Computed volume per atom and density of states near the Fermi level of selected crystals that contain silver

This table holds calculated volume per atom and density of states near the Fermi level for 9 crystals that contain silver. The calculations used r2SCAN+D3(BJ) as implemented in VASP.

```
crystal	structure	volume per atom (Å³)	DOS within 0.2 eV of the Fermi level (states/eV per atom)
Ag2O3	Pn-3m	12.535	0.73
CuAg2Sn	Pm	16.937	0.25
AgS2N	Imm2	17.717	0.39
LiAg2Sb	Heusler	18.433	0.09
Ag2AuSn	Pm	18.455	0.27
AgAu2Sn	Amm2	18.552	0.26
AgAuS2	C2/m	20.006	0.09
GaAgSeS	R3m	20.259	0.38
GaAgSeS	P-6m2	24.226	0.39
```

Across these crystals, the density of states near the Fermi level does not follow the volume per atom in any clear way. Similar volume per atom, different density of states near the Fermi level: AgAuS2 with 20.006 Å³ and 0.09 states/eV per atom, GaAgSeS (R3m) with 20.259 Å³ and 0.38 states/eV per atom.

Range of the volume per atom: from 12.535 Å³ for Ag2O3 to 24.226 Å³ for GaAgSeS (P-6m2). Of the listed crystals, 4 contain sulfur. Their mean volume per atom is 20.552 Å³, against 16.982 Å³ for the remainder.